# Computed maximum atomic spin moments for crystals with the spinel structure

For 8 crystals with the spinel structure, we calculated the maximum atomic spin moments. The calculations used LDA and were carried out in VASP. These calculations start from structures relaxed with PBEsol. The mean atomic mass is not a computed result. It follows directly from each formula.

| crystal | max. spin moment of an atom (μB) | mean atomic mass (u) |
|---|---|---|
| Al2CuO4 | 0.630 | 25.9 |
| Mn2SiO4 | 4.230 | 28.9 |
| MnCr2O4 | 4.256 | 31.8 |
| Ga2CuO4 | 0.612 | 38.1 |
| Cr2CdS4 | 2.824 | 49.2 |
| CrIn2O4 | 3.305 | 49.4 |
| MnIn2O4 | 4.326 | 49.8 |
| In2CuO4 | 0.594 | 51.0 |

MnIn2O4 has the largest maximum atomic spin moment in the table. The smallest belongs to In2CuO4. There is no clear link between the maximum atomic spin moment and the mean atomic mass in these crystals. The mean maximum atomic spin moment comes to 0.612 μB for the 3 crystals that contain copper. It comes to 3.788 μB for all the others.